# Elastic constant C12, lattice parameter a, elastic constant C33 and density calculated for crystals of space group I-4

The 9 crystals of space group I-4 in the table below were treated with PBE in GPAW, and their calculated elastic constant C12, lattice parameter a, elastic constant C33 and density are listed.

| crystal | C12 (GPa) | a (Å) | C33 (GPa) | density (g/cm³) |
|---|---|---|---|---|
| Ga2CdTe4 | 16 | 6.25 | 41 | 5.396 |
| GaInCdSe4 | 22 | 5.85 | 43 | 5.138 |
| Ga2CdSe4 | 21 | 5.86 | 48 | 4.982 |
| CaGa2Se4 | 18 | 6.61 | 16 | 4.215 |
| Ga2CdS4 | 25 | 5.64 | 54 | 3.802 |
| K2CdSiSe4 | 17 | 7.54 | 19 | 3.568 |
| SiGeS4 | -1 | 5.72 | 41 | 2.612 |
| Al5AsP4 | 49 | 8.78 | 121 | 2.586 |
| ScAsO4 | -7 | 5.75 | 27 | 2.214 |

Al5AsP4 shows the highest elastic constant C33 (121 GPa) and CaGa2Se4 the lowest (16 GPa). A higher elastic constant C12 is, on the whole, accompanied by a higher elastic constant C33. This tendency is not without exceptions. CaGa2Se4 has a higher elastic constant C12 than SiGeS4 (18 GPa against -1 GPa), yet its elastic constant C33 is lower (16 GPa against 41 GPa). In the series Ga2CdS4 54 GPa, Ga2CdSe4 48 GPa, Ga2CdTe4 41 GPa, in which a single element is replaced by the next one down its group, the elastic constant C33 decreases at each step.